Calculated volume per atom and density of crystals that contain oxygen

The volume per atom and density of 12 crystals that contain oxygen are listed below. They were computed with VASP 6.6.1, using revPBE+D4. Unlike the other columns, the mean atomic mass comes from the formula alone.

| crystal | volume per atom (Å³) | density (g/cm³) | mean atomic mass (u) |
|---|---|---|---|
| BiClO (P4/nmm) | 18.5 | 7.8 | 86.81 |
| HfO2 (fluorite) | 10.7 | 10.9 | 70.16 |
| SnO (P4/nmm) | 17.1 | 6.5 | 67.35 |
| WO3 (P4/nmm) | 14.1 | 6.8 | 57.96 |
| SnO2 (R-3m) | 12.6 | 6.6 | 50.24 |
| SnO2 (Pa-3) | 11.3 | 7.4 | 50.24 |
| BaTiO3 (P4mm) | 13.3 | 5.8 | 46.64 |
| HfSiO4 (I4_1/amd) | 10.8 | 7.0 | 45.10 |
| MnO2 (P-3m1) | 10.4 | 4.6 | 28.98 |
| TiO2 (I4_1/amd) | 11.4 | 3.9 | 26.62 |
| SiO (CsCl type) | 10.8 | 3.4 | 22.04 |
| MgO (rock salt) | 9.4 | 3.6 | 20.15 |

At the top of the range in density stands HfO2, with 10.9 g/cm³. At the bottom stands SiO, with 3.4 g/cm³. The table shows a link between the two properties. A higher density mostly comes with a higher mean atomic mass. HfSiO4 and SnO go against this tendency. The density of HfSiO4 is higher, 7.0 g/cm³ against 6.5 g/cm³. Yet its mean atomic mass is lower, 45.10 u against 67.35 u. SnO has the heavier atoms, yet it is the less dense of the two. The reason is the volume per atom, 17.1 Å³ for SnO and 10.8 Å³ for HfSiO4. The extra room more than makes up for the extra mass.